### Table of minimum direct gap, birefringence and refractive index for crystals that contain oxygen

All values of minimum direct gap, birefringence and refractive index in this table come from LDA calculations performed with VASP on 12 crystals that contain oxygen. For every crystal, the structure entering these calculations had first been relaxed with r2SCAN.

```
crystal,structure,minimum direct gap (eV),"birefringence, extraordinary less ordinary index",long-wavelength refractive index
TiO2,rutile,1.8,0.2617,2.85
GeO2,rutile,1.7,0.0706,2.08
ThSiO4,I4_1/amd,5.0,0.0589,1.94
K2TaSbO6,Fm-3m,2.7,0.0000,2.13
Sr2TaAlO6,Fm-3m,3.5,0.0000,2.10
K2TaNbO6,Fm-3m,1.7,0.0000,2.49
Sr2HfGeO6,Fm-3m,4.5,0.0000,2.08
ZnGeO3,R-3,2.7,-0.0333,2.08
ScIn3O6,R3,2.2,-0.0671,2.20
CaSnO3,R-3,3.4,-0.0814,1.95
ZnCO3,R-3c,4.6,-0.2485,1.86
CaTiO3,R-3,3.6,-0.2515,2.19
```

In most cases, a larger minimum direct gap goes together with a lower refractive index. Compared with GeO2, CaTiO3 has a larger minimum direct gap (3.6 eV vs. 1.7 eV) and still a higher refractive index (2.19 vs. 2.08), contrary to the trend. Sr2TaAlO6 and ZnGeO3 provide a further exception: with 3.5 eV, the minimum direct gap of Sr2TaAlO6 is larger than the 2.7 eV of ZnGeO3, while the refractive index of Sr2TaAlO6, at 2.10, is higher than that of ZnGeO3 (2.08).